# Overview of Fermi velocity and volume per atom in crystals of space group R-3m

This table collects calculated Fermi velocity and volume per atom for 14 crystals of space group R-3m. The calculations used PBEsol and were carried out in Quantum ESPRESSO 7.5.

```
crystal  mean Fermi velocity (×10⁵ m/s)  volume per atom (Å³)
La2HC                             4.178                18.952
RbIrS2                            2.527                24.453
CoCu3                             4.388                11.050
Mg2InN                            5.538                16.761
Mg                               10.228                22.601
NaVS2                             0.829                17.483
TiCrN2                            4.972                 8.851
FeNi2Au                           3.710                12.596
ZrWN2                             6.236                10.759
Ti2C                              2.959                12.837
Cr2SeO                            3.008                13.473
GaSb                             12.874                28.642
B2PN                             10.076                 7.608
Zn2InN                            6.134                14.668
```

Knowing the volume per atom of a crystal here says little about its Fermi velocity. Of the crystals in the table, GaSb has the largest volume per atom, at 28.642 Å³, and B2PN has the smallest volume per atom, at 7.608 Å³.